The density and volume per atom shown for these 10 crystals of space group Cm that contain germanium are calculated values, obtained with CHGNet 0.3.0 in the chgnet package. No calculation is behind the mean atomic mass. The formula of each crystal determines it.

| crystal | density (g/cm³) | volume per atom (Å³) | mean atomic mass (u) |
|---|---|---|---|
| Ge2BiSbTe5 | 6.35 | 32.4 | 123.78 |
| Si4GeC3 | 3.65 | 12.6 | 27.63 |
| TaW2Si4Ge2 | 10.06 | 14.8 | 89.58 |
| Ge7Sn | 5.14 | 25.3 | 78.39 |
| GeSnSe2 | 5.52 | 26.3 | 87.32 |
| Ge2TeSe | 5.61 | 26.1 | 87.96 |
| SiGe | 3.79 | 22.1 | 50.36 |
| Si6GeC5 | 3.51 | 11.9 | 25.10 |
| Si3Ge2 | 3.51 | 21.7 | 45.90 |
| Si3Ge4Sn | 4.31 | 23.8 | 61.69 |

Across the table, volumes per atom run from 11.9 Å³ for Si6GeC5 to 32.4 Å³ for Ge2BiSbTe5. Sorting the table by mean atomic mass reveals a broad trend: crystals with a higher mean atomic mass mostly have a larger volume per atom too. One pair that goes against it is TaW2Si4Ge2 and Ge7Sn. Although TaW2Si4Ge2 has the higher mean atomic mass, 89.58 u compared with 78.39 u, its volume per atom of 14.8 Å³ is smaller than the 25.3 Å³ of Ge7Sn. Compare TaW2Si4Ge2 and Ge2TeSe: nearly equal in mean atomic mass (89.58 u and 87.96 u), they differ clearly in volume per atom (14.8 Å³ and 26.1 Å³). Averaged over the 6 crystals that contain silicon, the volume per atom comes to 17.8 Å³. For the others it is 27.5 Å³.